The table lists the maximum atomic spin moments of 16 crystals that contain niobium, calculated with r2SCAN in VASP. Relaxation of the structures had been carried out beforehand with PBEsol. The mean atomic mass is not a result of the calculations but follows from the formula.

```
crystal                 mean atomic mass (u)  max. spin moment of an atom (μB)
Ba2NbFeO6 (I4/mmm)                        52                              4.12
NbMnC (I-4m2)                             53                              3.04
NbCrCN (P4/mmm)                           43                              2.80
Nb2MoSnO8 (Immm)                          44                              2.23
Ta2NbVO8 (Pm)                             53                              1.98
NbV2WO8 (Imm2)                            42                              1.89
TaNbV2O8 (P-4m2)                          42                              1.82
NbVO4 (Pmma)                              35                              1.62
NbVS4 (P2/m)                              45                              1.47
NbV3O8 (Cmmm)                             31                              1.39
TiNbV2O8 (Pm)                             31                              1.39
Ba4TaNbRu2O12 (I4/mmm)                    61                              0.89
Hf2TiNbO8 (P-42m)                         52                              0.85
ZrTiNb2O8 (I4/mmm)                        38                              0.78
Nb3Co3SiGe2 (P-62m)                       70                              0.72
Hf2TiNbO8 (P2)                            52                              0.52
```

At the ends of the range of the maximum atomic spin moment stand Ba2NbFeO6 (4.12 μB) and Hf2TiNbO8 (P2) (0.52 μB). Within this set, the maximum atomic spin moment cannot be inferred from the mean atomic mass, as no clear relation between them is seen.

Nearly equal values of the mean atomic mass are found for NbMnC and Hf2TiNbO8 (P-42m) (53 u, 52 u), but the maximum atomic spin moment is clearly different (3.04 μB against 0.85 μB). A mean maximum atomic spin moment of 0.89 μB is obtained for the 4 crystals that contain titanium, compared with 2.00 μB for the rest.